We computed the formation energy and mean nearest-neighbour distance of 9 crystals that contain zirconium at the PBE level in VASP, and the table gathers the values. The mean atomic mass listed alongside is simply derived from each formula. Not all of these crystals are necessarily accessible in practice, since calculations of this kind cannot show whether they can be made, and some exist only on paper.

```
crystal    structure  mean atomic mass (u)  formation energy (eV/atom)  mean nearest-neighbour distance (Å)
ZrHfNiP           Pm                  89.8                      -1.001                                2.496
ZrTiGe2S8       Immm                  45.1                      -0.633                                2.392
ZrTaSi2         R-3m                  82.1                      -0.395                                2.611
Sr2ZrSnO6     P4/mcc                  48.1                      -2.772                                2.197
ZrHf2SiO8       Cmm2                  50.4                      -3.178                                1.935
Zr3Sn3N8          R3                  53.0                      -0.507                                2.070
ZrSnPb2O6     P4/mmm                  72.0                      -1.917                                2.237
ZrTi4N5         I4/m                  35.3                      -1.702                                2.104
ZrSi3         I4/mmm                  43.9                      -0.187                                2.691
```

At the top end of the mean nearest-neighbour distance values sits ZrSi3 with 2.691 Å. At the bottom end is ZrHf2SiO8 with 1.935 Å. On the whole, the mean nearest-neighbour distance rises with the formation energy. One departure concerns Zr3Sn3N8 and ZrSnPb2O6. With -0.507 eV/atom, Zr3Sn3N8 has a higher formation energy than ZrSnPb2O6 with -1.917 eV/atom, but its mean nearest-neighbour distance is smaller: 2.070 Å compared with 2.237 Å.